This table collects 15 crystals of space group R3c. Their density and volume per atom were calculated with VASP at the PBE level. Mean atomic masses are taken from the formulas and are not part of the calculated output.

| crystal | mean atomic mass (u) | density (g/cm³) | volume per atom (Å³) |
|---|---|---|---|
| LaScO3 | 46.4 | 5.6 | 13.7 |
| TiNiO3 | 30.9 | 5.0 | 10.2 |
| TiInO3 | 42.1 | 5.9 | 11.9 |
| Zr3PC | 63.3 | 5.9 | 17.9 |
| SnPbO3 | 74.8 | 8.7 | 14.2 |
| YCoO3 | 39.2 | 6.2 | 10.4 |
| LuScO3 | 53.6 | 6.9 | 12.9 |
| AgS3N | 43.6 | 3.8 | 19.0 |
| MnSnO3 | 44.3 | 6.0 | 12.2 |
| MgZrO3 | 32.7 | 4.6 | 11.8 |
| ZnSnO3 | 46.4 | 6.6 | 11.8 |
| Ag3AsS3 | 70.7 | 5.2 | 22.8 |
| ScGaS3 | 42.2 | 3.4 | 20.4 |
| CrRuO3 | 40.2 | 6.6 | 10.2 |
| ZnGeO3 | 37.2 | 6.2 | 10.0 |

Of all entries, ZnGeO3 has the smallest volume per atom and Ag3AsS3 the largest, at 10.0 Å³ and 22.8 Å³ respectively. As a rule of thumb for this set, the larger the volume per atom, the higher the mean atomic mass, with some exceptions.

An example that goes the other way: the volume per atom of ScGaS3 (20.4 Å³) is larger than that of LuScO3 (12.9 Å³), and still ScGaS3 has a lower mean atomic mass, 42.2 u compared with 53.6 u. The mean volume per atom is 20.7 Å³ for the 3 crystals that contain sulfur and 12.3 Å³ for all the others.